## Formation energies computed for crystals of three elements

Listed below are the formation energies of 15 crystals of three elements, as calculated using PBE and the GPAW code. Only the mean atomic mass is taken directly from the formula rather than from the calculations.

| crystal | structure | mean atomic mass (u) | formation energy (eV/atom) |
|---|---|---|---|
| Ge3SnC4 | Pm | 48.08 | 0.6060 |
| AlB4Sb5 | Imm2 | 67.90 | 0.3473 |
| Cd4Cu7Ag | Amm2 | 83.53 | 0.0179 |
| AlInCu | half-Heusler | 68.45 | -0.0400 |
| V12Ga3Si | Fm-3 | 53.03 | -0.2455 |
| AlIn3As4 | Amm2 | 83.89 | -0.2923 |
| TiAl6Mo | P4/mmm | 38.21 | -0.3565 |
| Pd5Pt3Ge8 | Pm | 106.15 | -0.4620 |
| ZnCuS2 | P3m1 | 48.26 | -0.4762 |
| InAlN2 | I-42d | 42.45 | -0.5863 |
| ZrTa2C3 | C2/m | 81.53 | -0.7889 |
| NaCuCl2 | P3m1 | 39.36 | -1.0684 |
| MgNiO2 | P3m1 | 28.75 | -1.6086 |
| Hf3WO8 | P1 | 70.61 | -2.9263 |
| Hf3NbO8 | I-42m | 63.03 | -3.1262 |

Within this set, the formation energy does not vary in any consistent way with the mean atomic mass. Those 3 crystals that contain oxygen show a mean formation energy of -2.5537 eV/atom, whereas the others show -0.2787 eV/atom. The formation energy ranges from -3.1262 eV/atom for Hf3NbO8 to 0.6060 eV/atom for Ge3SnC4.